**Calculated layer spacing and mean nearest-neighbour distance of sheets that contain selenium**

Each row of the table belongs to one of 12 sheets that contain selenium and gives layer spacing and mean nearest-neighbour distance, calculated with MACE-MPA-0+D3(BJ) in MACE.

\begin{tabular}{lrrr}
\hline
crystal & form & layer spacing (Å) & mean nearest-neighbour distance (Å) \\
\hline
Bi5SbTe8Se & 2 layers & 10.1672 & 3.056 \\
Sb2Te2Se & parallel, Te over Te & 9.6426 & 2.951 \\
InBiSe3 & 3 layers & 9.4047 & 2.799 \\
Sb2TeSeS & 3 layers & 9.3293 & 2.834 \\
In4Se3S & 2 layers & 8.6089 & 2.616 \\
AlIn2Se3 & 2 layers & 8.5171 & 2.516 \\
InSe & turned 180°, Se over a hollow & 8.4828 & 2.664 \\
WSeS & turned 180°, S over W & 6.5272 & 2.453 \\
Nb2SeS3Br4 & 3 layers & 6.3126 & 2.426 \\
W3Se2S4 & 4 layers & 6.2485 & 2.435 \\
ZrSe2 & 5 layers & 6.1064 & 2.692 \\
Sn2SeS3 & 2 layers & 5.6920 & 2.601 \\
\hline
\end{tabular}

Bi5SbTe8Se shows the largest layer spacing here (10.1672 Å), Sn2SeS3 the smallest (5.6920 Å). A tendency is clear: where the mean nearest-neighbour distance is larger, the layer spacing is mostly larger too. ZrSe2 runs against this: its mean nearest-neighbour distance is larger than that of AlIn2Se3 (2.692 Å against 2.516 Å), yet its layer spacing, 6.1064 Å, is smaller than the 8.5171 Å of AlIn2Se3.